Calculations with EAM in LAMMPS gave the maximum zone-centre phonon frequency without LO shift, elastic constant C13 and minimum optical phonon frequency of the 7 crystals that contain nickel shown below.

```
crystal,structure,"max. phonon at Γ, no LO shift (cm⁻¹)",C13 (GPa),min. optical phonon at Γ (cm⁻¹)
Co2NiAg,P4mm,278.3,126,97.84
Ni7Au,P4/mmm,288.3,141,102.78
NiCuPt,P3m1,264.8,110,75.30
Fe4Ni,I4/mmm,360.1,192,187.32
Fe2Ni3,P-3m1,414.3,82,24.87
CoNi4Pd2Pt,P4mm,281.6,167,103.49
Al5CoNi4,P4/m,380.1,138,130.99
```

A higher minimum optical phonon frequency generally goes with a higher elastic constant C13. An exception is Al5CoNi4. With a higher minimum optical phonon frequency than Ni7Au (130.99 cm⁻¹ and 102.78 cm⁻¹), it has the lower elastic constant C13 (138 GPa and 141 GPa). No crystal in the table exceeds the elastic constant C13 of Fe4Ni, which is 192 GPa. None falls below that of Fe2Ni3, which is 82 GPa.